**Density of states near the Fermi level, volume per atom, Fermi velocity and formation energy of crystals that contain indium**

Here are 7 crystals that contain indium together with their density of states near the Fermi level, volume per atom, Fermi velocity and formation energy. These values are calculated, not measured: the method is PBE+D3(BJ), and the program is Quantum ESPRESSO 7.5.

\begin{tabular}{lrrrrr}
\hline
crystal & structure & DOS within 0.2 eV of the Fermi level (states/eV per atom) & volume per atom (Å³) & mean Fermi velocity (×10⁵ m/s) & formation energy (eV/atom) \\
\hline
GaInO2 & P4mm & 0.4 & 15.259 & 2.882 & -1.0359 \\
InAuAsBr & P3m1 & 0.5 & 30.179 & 3.454 & -0.0796 \\
InAuAsCl & P3m1 & 0.4 & 29.118 & 4.023 & -0.1151 \\
InPN2 & P3m1 & 0.2 & 13.921 & 4.841 & 0.2910 \\
InBSbN & Cm & 0.3 & 18.146 & 6.629 & 0.3928 \\
In2Au & antifluorite & 0.4 & 23.649 & 11.367 & -0.2032 \\
MgIn3 & I4/mmm & 0.4 & 24.043 & 12.483 & -0.0506 \\
\hline
\end{tabular}

Comparing the columns, crystals with a larger volume per atom mostly have a higher density of states near the Fermi level as well. A departure from this is found for InBSbN and GaInO2. Although the volume per atom of InBSbN is larger (18.146 Å³ versus 15.259 Å³), its density of states near the Fermi level is lower (0.3 states/eV per atom versus 0.4 states/eV per atom).